**Results for crystals of space group C2/m: density of states near the Fermi level and net spin moment per atom**

For 8 crystals of space group C2/m, density of states near the Fermi level and net spin moment per atom were calculated with PBEsol in Quantum ESPRESSO 7.5. The table sums up what came out. The mean atomic mass column is worked out from the formula and is not an output of the calculations.

| crystal | DOS within 0.2 eV of the Fermi level (states/eV per atom) | net moment per atom (μB) | mean atomic mass (u) |
|---|---|---|---|
| FeNi | 0.836 | 1.6 | 57.27 |
| Ta2MnCrW2 | 1.200 | 0.1 | 139.42 |
| AlRuSb2O6 | 0.337 | 0.1 | 46.76 |
| KBaFe4As4 | 0.797 | 0.2 | 69.95 |
| FeCoNi | 0.833 | 1.6 | 57.82 |
| Fe2Ni5 | 1.060 | 1.2 | 57.88 |
| Sr2RuSnO6 | 0.488 | 0.2 | 49.10 |
| VMo2S4 | 0.565 | 0.2 | 53.01 |

In most cases a higher mean atomic mass goes along with a higher density of states near the Fermi level. KBaFe4As4 and FeNi are a case where it does not hold. KBaFe4As4 has 69.95 u for mean atomic mass and FeNi has 57.27 u, yet the density of states near the Fermi level of KBaFe4As4 is lower, at 0.797 states/eV per atom against 0.836 states/eV per atom. Of all the crystals listed, Ta2MnCrW2 has the highest density of states near the Fermi level (1.200 states/eV per atom) and AlRuSb2O6 the lowest (0.337 states/eV per atom).